For 9 crystals that contain europium, the densities below were calculated with PBE in the unnamed plane-wave code. The mean atomic mass needs no calculation of the crystal. The formula gives it.

\begin{tabular}{lrr}
\hline
crystal & density (g/cm³) & mean atomic mass (u) \\
\hline
EuBi (WC type) & 8.31 & 180.47 \\
Eu3Te (Cu3Au type) & 7.36 & 145.87 \\
EuAgSeF (P4/nmm) & 7.25 & 89.45 \\
EuTe2 (I4/mcm) & 6.87 & 135.72 \\
EuBi (zinc blende) & 5.85 & 180.47 \\
EuBe4 (Pm-3m) & 4.55 & 37.60 \\
EuCl3 (P6/mmm) & 4.00 & 64.58 \\
EuS3 (Immm) & 3.62 & 62.04 \\
K3Eu (Fm-3m) & 1.69 & 67.31 \\
\hline
\end{tabular}

As a tendency, the mean atomic mass is higher where the density is higher. Compare EuBe4 and K3Eu: EuBe4 has the higher density (4.55 g/cm³, 1.69 g/cm³), but the lower mean atomic mass (37.60 u, 67.31 u). Although K3Eu has heavier atoms than EuBe4, its volume per atom is 66.013 Å³ against 13.729 Å³. As density is mean atomic mass over volume per atom, this makes K3Eu the less dense. Likewise, EuAgSeF has a higher density than EuBi (zinc blende), 7.25 g/cm³ compared with 5.85 g/cm³, and still its mean atomic mass is lower, 89.45 u compared with 180.47 u. Compare the volumes per atom: 51.222 Å³ for EuBi (zinc blende), 20.503 Å³ for EuAgSeF. The extra room taken by each atom explains why EuBi (zinc blende) is less dense despite its heavier atoms. Of these, EuBi (WC type) has the highest density (8.31 g/cm³) and K3Eu the lowest density (1.69 g/cm³).